### The volume per atom, band gap, formation energy and effective hole mass of crystals that contain tin

We calculated the volume per atom, band gap, formation energy and effective hole mass of 11 crystals that contain tin with LAK in VASP, and the results are listed below. A calculation of this kind cannot tell us whether a crystal can be made, and some of the crystals listed here exist only on paper.

```
crystal	structure	volume per atom (Å³)	band gap (eV)	formation energy (eV/atom)	hole mass (mₑ)
SiSnC2	R3m	13.42	1.660	0.4030	0.41
SnPbBiSbCl2O4	Amm2	20.02	2.663	-1.5582	2.84
Ag2WSnO6	R-3	12.34	2.491	-1.6248	2.02
TaSn2BiO6	R-3	15.51	2.274	-1.9059	0.60
SnO2	rutile	12.33	1.944	-2.0445	1.46
Sr2SnPbO6	Fm-3m	14.55	0.386	-2.2067	1.12
Ti2SnPb3O9	Cm	13.42	2.882	-2.3302	0.71
ZrTiSnPb3O9	Cm	14.14	3.229	-2.3990	0.80
BaTiSnPbO6	Pm	13.75	2.982	-2.5912	1.49
BaSrHfSnO6	F-43m	14.20	4.978	-3.1697	1.23
BaHf2SnO6	P4/mmm	14.49	3.389	-3.2263	0.57
```

Looking down the volume per atom column, the largest value belongs to SnPbBiSbCl2O4 (20.02 Å³) and the smallest to SnO2 (12.33 Å³). The band gap does not follow the volume per atom in any obvious way across this set of crystals. Sr2SnPbO6 and BaHf2SnO6 are almost twins in volume per atom (14.55 Å³ and 14.49 Å³) but not in band gap, where they reach 0.386 eV and 3.389 eV.